Calculated substitution energy and distance to the site's neighbours of bismuth-doped crystals

Values of substitution energy and distance to the site's neighbours are given for 19 bismuth-doped crystals. All were calculated with SevenNet-l3i5 in SevenNet.

```json
[
  {"crystal": "SrHfO3", "crystal structure": "I4/mcm", "defect": "Bi-doped, cell of 40 atoms", "substitution energy (eV)": 8.7, "mean distance to neighbours (Å)": 2.2252},
  {"crystal": "Sr3ZrTi2O9", "crystal structure": "P-3m1", "defect": "Bi-doped, cell of 45 atoms", "substitution energy (eV)": 7.6, "mean distance to neighbours (Å)": 2.2221},
  {"crystal": "SrMg2FeH8", "crystal structure": "P-3m1", "defect": "Bi-doped, cell of 36 atoms", "substitution energy (eV)": 2.3, "mean distance to neighbours (Å)": 2.2122},
  {"crystal": "Nb3Ge", "crystal structure": "Pm-3n", "defect": "Bi-doped, cell of 32 atoms", "substitution energy (eV)": 1.6, "mean distance to neighbours (Å)": 2.9976},
  {"crystal": "Ti3NbO8", "crystal structure": "Pmm2", "defect": "Bi-doped, cell of 24 atoms", "substitution energy (eV)": 4.6, "mean distance to neighbours (Å)": 2.2933},
  {"crystal": "SiC", "crystal structure": "zinc blende", "defect": "Bi-doped, cell of 32 atoms", "substitution energy (eV)": 5.0, "mean distance to neighbours (Å)": 2.2199},
  {"crystal": "PtSeS", "crystal structure": "–", "defect": "Bi-doped, sheet, cell of 36 atoms", "substitution energy (eV)": 0.2, "mean distance to neighbours (Å)": 2.7690},
  {"crystal": "Mg2GeSnO6", "crystal structure": "R3", "defect": "Bi-doped, cell of 40 atoms", "substitution energy (eV)": 3.0, "mean distance to neighbours (Å)": 2.2673},
  {"crystal": "NbC", "crystal structure": "rock salt", "defect": "Bi-doped, cell of 32 atoms", "substitution energy (eV)": 7.2, "mean distance to neighbours (Å)": 2.3233},
  {"crystal": "PbTe", "crystal structure": "rock salt", "defect": "Bi-doped, cell of 32 atoms", "substitution energy (eV)": 0.5, "mean distance to neighbours (Å)": 3.2228},
  {"crystal": "CdHgTeSe", "crystal structure": "R3m", "defect": "Bi-doped, cell of 28 atoms", "substitution energy (eV)": 1.3, "mean distance to neighbours (Å)": 2.8920},
  {"crystal": "TaW2C", "crystal structure": "R-3m", "defect": "Bi-doped, cell of 28 atoms", "substitution energy (eV)": 1.7, "mean distance to neighbours (Å)": 3.0339},
  {"crystal": "TiGeO4", "crystal structure": "Pnc2", "defect": "Bi-doped, cell of 24 atoms", "substitution energy (eV)": 6.9, "mean distance to neighbours (Å)": 2.2507},
  {"crystal": "NaAlTeS", "crystal structure": "Pmm2", "defect": "Bi-doped, cell of 32 atoms", "substitution energy (eV)": 1.2, "mean distance to neighbours (Å)": 2.7302},
  {"crystal": "Cu2HgSnSe4", "crystal structure": "I-42m", "defect": "Bi-doped, cell of 40 atoms", "substitution energy (eV)": 0.5, "mean distance to neighbours (Å)": 2.7929},
  {"crystal": "ZnCd2HgTe4", "crystal structure": "P3m1", "defect": "Bi-doped, cell of 32 atoms", "substitution energy (eV)": 0.8, "mean distance to neighbours (Å)": 2.8423},
  {"crystal": "CdPbTe2", "crystal structure": "R-3m", "defect": "Bi-doped, cell of 28 atoms", "substitution energy (eV)": 0.4, "mean distance to neighbours (Å)": 3.1935},
  {"crystal": "SnPbTeS", "crystal structure": "R3m", "defect": "Bi-doped, cell of 28 atoms", "substitution energy (eV)": 1.0, "mean distance to neighbours (Å)": 3.2032},
  {"crystal": "Hf3TeS5", "crystal structure": "–", "defect": "Bi-doped, sheet, cell of 36 atoms", "substitution energy (eV)": 1.8, "mean distance to neighbours (Å)": 3.1097}
]
```

Where the distance to the site's neighbours is larger, the substitution energy is mostly lower. An exception is Bi-doped Hf3TeS5: its distance to the site's neighbours is larger than that of Bi-doped PtSeS (3.1097 Å against 2.7690 Å), but its substitution energy is higher (1.8 eV against 0.2 eV). Averaged over the 5 crystals that contain oxygen, the substitution energy is 6.2 eV. Over the others it is 1.8 eV.

Neutral defects only. The reference for exchanged atoms is the pure elements.